This section reports Young's modulus and volume per atom of 14 crystals of space group Cm that contain tin, computed with PET-MAD-S 1.6 in UPET.

<table>
<tr><th>crystal</th><th>Young's modulus (GPa)</th><th>volume per atom (Å³)</th></tr>
<tr><td>Si6GeSnC8</td><td>372.08</td><td>11.25</td></tr>
<tr><td>HfSnC2</td><td>150.70</td><td>15.89</td></tr>
<tr><td>Si3Ge2SnC2</td><td>162.63</td><td>16.51</td></tr>
<tr><td>Ba2Sn2N3F3</td><td>109.95</td><td>16.57</td></tr>
<tr><td>Si7Ge2Sn3C2</td><td>124.46</td><td>19.89</td></tr>
<tr><td>Si2Ge3Sn</td><td>94.72</td><td>23.71</td></tr>
<tr><td>Si5GeSn2</td><td>100.07</td><td>23.79</td></tr>
<tr><td>SiGe6Sn4C</td><td>93.31</td><td>23.97</td></tr>
<tr><td>Si2Sn</td><td>94.18</td><td>24.67</td></tr>
<tr><td>CuAgSnSe3</td><td>44.28</td><td>25.50</td></tr>
<tr><td>Sn4Se5S3</td><td>61.45</td><td>25.72</td></tr>
<tr><td>Cu4GeSnTe6</td><td>55.06</td><td>27.80</td></tr>
<tr><td>SnPb5Se3S3</td><td>61.77</td><td>27.82</td></tr>
<tr><td>Cs6ZnSnS6</td><td>17.80</td><td>36.69</td></tr>
</table>

The Young's modulus and the volume per atom broadly move in opposite directions: a higher Young's modulus usually comes with a smaller volume per atom. The tendency does not hold for SnPb5Se3S3 compared with CuAgSnSe3. With a higher Young's modulus (61.77 GPa, against 44.28 GPa for CuAgSnSe3), SnPb5Se3S3 has a larger volume per atom, 27.82 Å³ against 25.50 Å³. A mean volume per atom of 30.08 Å³ is found for the 3 crystals that contain sulfur, and one of 20.87 Å³ for the rest. At the upper end of the volume per atom range is Cs6ZnSnS6 with 36.69 Å³. At the lower end is Si6GeSnC8 with 11.25 Å³.